### A look at mean nearest-neighbour distance and density in crystals of space group P-4m2 that contain arsenic

For 8 crystals of space group P-4m2 that contain arsenic, we calculated the mean nearest-neighbour distance and density with PBE+D3(BJ), using CP2K 2026.2, and gathered the results in the table. Mean atomic masses need no calculations of this kind, since the formula fixes them.

```
crystal   mean nearest-neighbour distance (Å)  density (g/cm³)  mean atomic mass (u)
In4Sb3As                                2.784             5.53                 112.4
In2SbAs                                 2.718             5.54                 106.6
CdSnAs2                                 2.642             5.52                  95.2
GaInAs2                                 2.531             5.35                  83.6
ZnSnAs2                                 2.508             5.43                  83.5
ZnGeAs2                                 2.444             5.24                  72.0
Al2AsP                                  2.395             3.08                  40.0
B2AsN                                   1.774             4.85                  27.6
```

Of all the crystals here, In4Sb3As has the largest mean nearest-neighbour distance (2.784 Å) and B2AsN the smallest (1.774 Å). The order by mean atomic mass and the order by mean nearest-neighbour distance agree from top to bottom.